Table of densities of states near the Fermi level for crystals of space group Imm2

Using CP2K with PBE, we calculated the densities of states near the Fermi level for 11 crystals of space group Imm2. The table shows what came out. All structures used here had first been relaxed with PBEsol. The mean atomic mass simply follows from each formula and does not come from the calculations.

```
crystal     DOS within 0.2 eV of the Fermi level (states/eV per atom)  mean atomic mass (u)
V4GeSnC4                                                         0.64                  44.3
SrCaCdPt2                                                        0.43                 126.1
CuAuSn2                                                          0.31                 124.5
CoNiIrSi6                                                        0.26                  53.2
Cu2GeTe3                                                         0.18                  97.1
CoNiRuGe6                                                        0.44                  72.7
Hf2Ti2NbN5                                                       0.42                  61.6
KYCrO3                                                           0.37                  38.0
Si3Ge2C                                                          0.08                  40.3
Zn2CuO3                                                          0.68                  40.4
FeCoS2                                                           0.74                  44.7
```

Of the crystals in the table, FeCoS2 has the highest density of states near the Fermi level, at 0.74 states/eV per atom, and Si3Ge2C has the lowest density of states near the Fermi level, at 0.08 states/eV per atom. Knowing the density of states near the Fermi level of a crystal here tells us little about its mean atomic mass.